Density of states near the Fermi level and net spin moment per atom of crystals of two elements: calculated values

For 19 crystals of two elements, the density of states near the Fermi level and net spin moment per atom were computed at the AM05 level with SIESTA. The values are given in the table.

| crystal | structure | DOS within 0.2 eV of the Fermi level (states/eV per atom) | net moment per atom (μB) |
|---|---|---|---|
| AgRu | P4/mmm | 1.396 | 0.00 |
| CoRu | P2/m | 1.399 | 0.10 |
| TiCu | CsCl type | 1.750 | 0.12 |
| NiAu | R-3m | 1.236 | 0.17 |
| Co3Si2 | P-6m2 | 1.003 | 0.17 |
| CrC | rock salt | 1.067 | 0.26 |
| Ni3Au | Cu3Au type | 1.730 | 0.39 |
| Co3Cu2 | C2/m | 1.087 | 0.94 |
| CoNi | CsCl type | 1.855 | 1.14 |
| FeNi2 | I4/mmm | 0.849 | 1.25 |
| FeNi2 | Cmmm | 0.812 | 1.32 |
| FeCl2 | rutile | 1.163 | 1.33 |
| Fe3Ni | Cu3Au type | 1.548 | 1.41 |
| MgMn | CsCl type | 0.814 | 1.70 |
| MnBi | NiAs type | 0.491 | 1.70 |
| Fe2Ni | I4/mmm | 0.805 | 1.82 |
| Fe3Au | Cu3Au type | 0.977 | 1.95 |
| Fe2Co | Fmmm | 0.792 | 2.24 |
| MnSe | zinc blende | 0.252 | 2.46 |

Across the table, the density of states near the Fermi level mostly decreased where the net spin moment per atom increased. Against this tendency, the net spin moment per atom of Fe3Ni (1.41 μB) exceeded that of Co3Si2 (0.17 μB), while the density of states near the Fermi level of Fe3Ni, at 1.548 states/eV per atom, was higher than that of Co3Si2, at 1.003 states/eV per atom.